## Crystals of four elements: maximum zone-centre phonon frequency without LO shift and formation energy

This data set contains 12 crystals of four elements. For each, MACE with MACE-MPA-0 provides the calculated maximum zone-centre phonon frequency without LO shift and formation energy.

| crystal | max. phonon at Γ, no LO shift (cm⁻¹) | formation energy (eV/atom) |
|---|---|---|
| HfSi2CO8 (P3) | 1215 | -2.47 |
| ZrTi2Pb3O9 (P4mm) | 884 | -2.50 |
| ZrHf2NbO8 (I-42m) | 652 | -3.36 |
| Sc2Ga2InN5 (R3m) | 588 | -0.69 |
| HfSnPbC (P3m1) | 570 | 0.66 |
| Ba2RuBO6 (Fm-3m) | 566 | -1.67 |
| AlBiTeO2 (I4mm) | 531 | -1.42 |
| CeCo2SiGe (I4mm) | 339 | -0.67 |
| Al2Ga3Bi2As3 (R3m) | 333 | -0.15 |
| TaVRuW (F-43m) | 251 | -0.12 |
| CuPd3Sn2Bi2 (Pmm2) | 181 | -0.16 |
| GaPbBiTe4 (I-4m2) | 167 | -0.14 |

HfSnPbC has the highest formation energy in the table, at 0.66 eV/atom, and ZrHf2NbO8 has the lowest, at -3.36 eV/atom. In most cases, a crystal whose formation energy is higher has a lower maximum zone-centre phonon frequency without LO shift. HfSnPbC and CuPd3Sn2Bi2 run against this tendency: HfSnPbC has the higher formation energy (0.66 eV/atom against -0.16 eV/atom), yet its maximum zone-centre phonon frequency without LO shift is higher (570 cm⁻¹ against 181 cm⁻¹). The mean formation energy is -2.28 eV/atom among the 5 crystals that contain oxygen and -0.18 eV/atom among the others.